Values of densities of states near the Fermi level were computed with WC in SIESTA 5.4.2 for 12 crystals that contain niobium. They are listed below. The crystal structures had been relaxed with PBE before these calculations. The mean atomic mass given in the table is obtained from the formula, not from the calculations.

| crystal | DOS within 0.2 eV of the Fermi level (states/eV per atom) | mean atomic mass (u) |
|---|---|---|
| NbW6 (C2/m) | 0.4 | 171 |
| NbMo2 (Fmmm) | 0.5 | 95 |
| Nb3Ga (Pm-3n) | 1.6 | 87 |
| Nb2BiSbS4 (P-3m1) | 0.2 | 81 |
| TaNbNi6 (Pmm2) | 0.7 | 78 |
| NbGa3 (I4/mmm) | 0.2 | 76 |
| TaNb2N3 (Immm) | 0.4 | 68 |
| YNb3C3 (P-6m2) | 0.8 | 58 |
| Ba2ZrNbO6 (P4/mmm) | 0.3 | 55 |
| ZrNb2N3 (Immm) | 0.4 | 53 |
| SrTiNbSnO6 (F-43m) | 0.3 | 44 |
| ZrNbO4 (P-4m2) | 0.6 | 41 |

A clear trend of the mean atomic mass with the density of states near the Fermi level is not found for these crystals.